# Calculated distance to the site's neighbours, change in volume per atom and maximum gap near the Fermi level for point defects in crystals that contain sulfur

Using CP2K 2026.2 at the PBE+D3 level, we calculated the distance to the site's neighbours, change in volume per atom and maximum gap near the Fermi level of 10 point defects in crystals that contain sulfur. The values are listed below.

\begin{tabular}{lrrrrr}
\hline
crystal & crystal structure & defect & mean distance to neighbours (Å) & change in volume (\%) & max. gap near the Fermi level (eV) \\
\hline
HgS & P3\_221 & In-doped, cell of 24 atoms & 2.60 & -2.575 & 0.408 \\
Bi2Sb2Se3S3 & Pm & 16.7\% P & 2.70 & -0.828 & 0.795 \\
Sb2S3 & R-3m & As-doped, −0.5\% biaxial strain in the (0001) plane, cell of 35 atoms & 2.86 & -0.495 & 0.381 \\
ZnS & zinc blende & 25\% P & 2.31 & 0.627 & 1.992 \\
Sn2SeS3 & C2/m & 8.33\% As & 2.76 & 0.708 & 0.254 \\
Cu3AsS4 & Pmn2\_1 & Se-doped, cell of 32 atoms & 2.40 & 1.056 & 1.008 \\
Sb2Te2S & P1 & Bi-doped, cell of 30 atoms & 2.84 & 1.150 & 0.298 \\
K2SnAs2S6 & P-3 & 5.56\% Cl & 2.77 & 2.301 & 0.731 \\
GaInS2 & R3m & Sn-doped, cell of 28 atoms & 2.72 & 2.894 & 0.493 \\
CuBS2 & I-42d & Ge-doped, cell of 32 atoms & 2.36 & 5.034 & 0.847 \\
\hline
\end{tabular}

Crystals with a larger maximum gap near the Fermi level tend to have a smaller distance to the site's neighbours, although the trend is not perfect. The trend does not hold everywhere. Compare As-doped Sb2S3 and Sn2SeS3 with 8.33% As, with a maximum gap near the Fermi level of 0.381 eV and 0.254 eV respectively. Although As-doped Sb2S3 has the larger maximum gap near the Fermi level, its distance to the site's neighbours of 2.86 Å is larger than the 2.76 Å found for Sn2SeS3 with 8.33% As. Comparing K2SnAs2S6 with 5.56% Cl with In-doped HgS gives another counter-example: the maximum gap near the Fermi level of K2SnAs2S6 with 5.56% Cl is 0.731 eV and that of In-doped HgS is 0.408 eV, so K2SnAs2S6 with 5.56% Cl has the larger maximum gap near the Fermi level, but its distance to the site's neighbours is larger, at 2.77 Å against 2.60 Å. Of the crystals in the table, ZnS with 25% P has the largest maximum gap near the Fermi level (1.992 eV) and Sn2SeS3 with 8.33% As the smallest maximum gap near the Fermi level (0.254 eV).